Mean nearest-neighbour distance and formation energy of crystals of space group P-6m2

This table brings together 10 crystals of space group P-6m2 and reports their mean nearest-neighbour distance and formation energy, which we compute with rVV10 in the unnamed code. The mean atomic mass does not come from the calculations but follows directly from the formula.

| crystal | mean atomic mass (u) | mean nearest-neighbour distance (Å) | formation energy (eV/atom) |
|---|---|---|---|
| CoBN2 | 24.44 | 1.636 | 0.1185 |
| B2PN | 16.65 | 1.692 | 0.0999 |
| B2AsN | 27.64 | 1.767 | 0.6689 |
| BP | 20.89 | 1.858 | -0.0698 |
| B2SbN | 39.35 | 1.945 | 1.5693 |
| ReMoS4 | 68.40 | 2.431 | -0.6561 |
| Ga2IN | 70.09 | 2.467 | -0.0758 |
| In2BrN | 80.89 | 2.529 | -0.0905 |
| MoSnSe4 | 88.42 | 2.690 | -0.2249 |
| MoSn3Se8 | 90.32 | 2.772 | -0.1352 |

The mean nearest-neighbour distance and the mean atomic mass mostly rise together in this table. Compare B2PN with CoBN2: the mean nearest-neighbour distance of B2PN, 1.692 Å, exceeds that of CoBN2, 1.636 Å, yet the mean atomic mass of B2PN, 16.65 u, is lower than the 24.44 u of CoBN2. Replacing one element by the next in its group raises the mean nearest-neighbour distance each time: B2PN 1.692 Å, B2AsN 1.767 Å, B2SbN 1.945 Å.